Below are 11 crystals that contain phosphorus. Their density and mean nearest-neighbour distance come from calculations with PBE, run in VASP.

| crystal | structure | density (g/cm³) | mean nearest-neighbour distance (Å) |
|---|---|---|---|
| Hf3P2S3 | P-62m | 7.4 | 2.5631 |
| Ga8Sb3As2P3 | P3m1 | 4.9 | 2.4828 |
| CaTiPN | R3m | 3.7 | 2.3379 |
| Al5SbAs3P3 | Cm | 3.5 | 2.4328 |
| AlGa3As2P2 | P3m1 | 4.2 | 2.4135 |
| Li2Ta2P3Cl3 | Amm2 | 5.1 | 2.5332 |
| Cu2GeBiP | P4mm | 7.0 | 2.5571 |
| Al2InP2N | P3m1 | 3.6 | 2.2681 |
| Al5AsP2N2 | Cm | 3.0 | 2.0762 |
| ScGaPN | I-4m2 | 4.4 | 2.1778 |
| Ga7AsP6 | Imm2 | 4.2 | 2.3886 |

For the density, the two ends of the range are Hf3P2S3 and Al5AsP2N2. Hf3P2S3 sits at the top with 7.4 g/cm³, and Al5AsP2N2 sits at the bottom with 3.0 g/cm³. For most crystals here, the density and the mean nearest-neighbour distance change in the same direction. A higher density usually comes with a larger mean nearest-neighbour distance. Not every pair fits. Compare ScGaPN (density 4.4 g/cm³, mean nearest-neighbour distance 2.1778 Å) with Al5SbAs3P3 (density 3.5 g/cm³, mean nearest-neighbour distance 2.4328 Å). The density is higher for ScGaPN, and yet the mean nearest-neighbour distance is smaller.